Table 1 lists the formation energy, density and lattice parameter a of 9 crystals of space group Pn-3m, calculated at the PBE level with GPAW 26.7.0.

| crystal | formation energy (eV/atom) | density (g/cm³) | a (Å) |
|---|---|---|---|
| Sn3Bi2 | 0.2150 | 6.579 | 7.311 |
| Hg3Bi2 | 0.2107 | 9.401 | 7.115 |
| Cd3Bi2 | 0.1604 | 7.225 | 7.028 |
| Mg3Bi2 | -0.1114 | 5.098 | 6.839 |
| Zn3Bi2 | 0.2497 | 7.145 | 6.584 |
| KNa3O2 | -1.0774 | 2.293 | 5.876 |
| Ag2S | -0.0660 | 5.101 | 5.444 |
| Zr2HO3 | -2.4954 | 5.849 | 5.084 |
| Ag2O | -0.0888 | 6.905 | 4.812 |

Across the table, density and formation energy broadly rise together. Exceptions do occur. Hg3Bi2 has a higher density than Zn3Bi2 (9.401 g/cm³ against 7.145 g/cm³), yet its formation energy is lower (0.2107 eV/atom against 0.2497 eV/atom). The formation energy shows no steady trend down the group: Zn3Bi2 0.2497 eV/atom, Cd3Bi2 0.1604 eV/atom, Hg3Bi2 0.2107 eV/atom.